# Computed values for crystals of space group R-3m: Drude plasma energy and Fermi velocity

The table covers 9 crystals of space group R-3m. Its columns give the Drude plasma energy and Fermi velocity, as calculated with r2SCAN in the unnamed plane-wave code.

| crystal | Drude plasma energy (eV) | mean Fermi velocity (×10⁵ m/s) |
|---|---|---|
| BaSi2 | 1.97 | 3.7 |
| ZrVC2 | 4.56 | 4.1 |
| Nb2AlC | 4.65 | 4.2 |
| Sc2PSe | 4.42 | 5.6 |
| Mg2InN | 5.10 | 5.8 |
| RhRu | 9.44 | 6.4 |
| ZrNbC2 | 5.70 | 6.6 |
| ZrTaC2 | 6.22 | 7.7 |
| AlPt | 7.26 | 10.5 |

Most crystals with a higher Drude plasma energy also show a higher Fermi velocity. RhRu goes against this tendency when set beside ZrTaC2. Its Drude plasma energy is higher (9.44 eV against 6.22 eV). Its Fermi velocity is lower (6.4 ×10⁵ m/s against 7.7 ×10⁵ m/s). The lowest Fermi velocity is found for BaSi2, with 3.7 ×10⁵ m/s. The highest is found for AlPt, with 10.5 ×10⁵ m/s.